Calculated volume per atom and density for crystals of space group P1 that contain phosphorus

The following table gives calculated volume per atom and density for 7 crystals of space group P1 that contain phosphorus. The calculations used SevenNet-l3i5 and were carried out with SevenNet. Mean atomic masses are derived from the formulas and do not depend on the calculations.

```
crystal	volume per atom (Å³)	density (g/cm³)	mean atomic mass (u)
AlGaIn4As4P2	26.5	4.786	76.5
Ga4Sb2AsP	25.6	5.086	78.5
Cd4SiGe3As4P4	24.4	4.763	69.9
Cd4Si3GeAs4P4	23.7	4.519	64.4
Al3Ga3AsP5	21.2	3.389	43.3
Mg2Zn2Si4P3N5	13.9	3.406	28.4
Al2Ga4PN5	12.5	4.785	36.2
```

AlGaIn4As4P2 shows the largest volume per atom in the set, 26.5 Å³, while Al2Ga4PN5 shows the smallest, 12.5 Å³. Crystals with a larger volume per atom tend to have a higher mean atomic mass as well, although the relation is not strict. One case that departs from this is AlGaIn4As4P2, whose volume per atom of 26.5 Å³ exceeds the 25.6 Å³ of Ga4Sb2AsP, while its mean atomic mass of 76.5 u is lower than the 78.5 u of Ga4Sb2AsP.